### Calculated minimum direct gap, volume per atom and density of crystals of space group P3m1

This table collects r2SCAN+rVV10 results for the minimum direct gap, volume per atom and density of 8 crystals of space group P3m1. I performed the calculations with VASP. Note on the mass column: these values follow from the formulas and were not computed.

```
crystal,mean atomic mass (u),minimum direct gap (eV),volume per atom (Å³),density (g/cm³)
ScGaN2,35.7,2.646,12.9,4.6
BaAlSiH,48.4,1.409,21.1,3.8
BeHgS2,68.4,1.098,19.4,5.9
Hf3SeS5,86.1,1.711,22.7,6.3
AlGa2Sb3,88.6,0.661,28.8,5.1
SnPI,92.2,1.078,29.5,5.2
Mo4Te7Se,113.0,0.622,25.1,7.5
W2TeSe3,122.0,1.154,21.9,9.2
```

SnPI shows the largest volume per atom in the table, 29.5 Å³, while ScGaN2 shows the smallest, 12.9 Å³. As a rule, though not without exceptions, the crystals with a larger minimum direct gap are those whose volume per atom is smaller. An exception: Hf3SeS5 has a larger minimum direct gap than BeHgS2 (1.711 eV against 1.098 eV), yet its volume per atom of 22.7 Å³ is larger than the 19.4 Å³ of BeHgS2. Although the minimum direct gap of BeHgS2 (1.098 eV) is close to that of SnPI (1.078 eV), their volumes per atom differ markedly, at 19.4 Å³ and 29.5 Å³.